Computed densities of states near the Fermi level, crystals of two elements

We calculate the densities of states near the Fermi level of 12 crystals of two elements with LDA, using GPAW 26.7.0, and collect the results in the table below. All structures come from a prior relaxation with PBE+D3(BJ). The formula gives the mean atomic mass, so no calculation enters it.

| crystal | structure | DOS within 0.2 eV of the Fermi level (states/eV per atom) | mean atomic mass (u) |
|---|---|---|---|
| TiS2 | P6_3mc | 0.216 | 37.3 |
| MoBr3 | P6_3/mcm | 0.254 | 83.9 |
| HfSe2 | fluorite | 0.308 | 112.1 |
| HfTe2 | P6_3mc | 0.318 | 144.6 |
| Al2Te3 | P-3m1 | 0.354 | 87.4 |
| GaSe | rock salt | 0.397 | 74.3 |
| TaAs2 | I4/mmm | 0.440 | 110.3 |
| NbS2 | CdI2 type | 0.540 | 52.3 |
| TiCl3 | R-3 | 0.666 | 38.6 |
| NbTe2 | CdI2 type | 0.673 | 116.0 |
| VSe2 | P6_3/mmc | 0.732 | 69.6 |
| LaBr2 | P6_3/mmc | 1.447 | 99.6 |

Sorting by mean atomic mass does not bring the density of states near the Fermi level values into any clear order. For density of states near the Fermi level, the values run between 0.216 states/eV per atom for TiS2 and 1.447 states/eV per atom for LaBr2.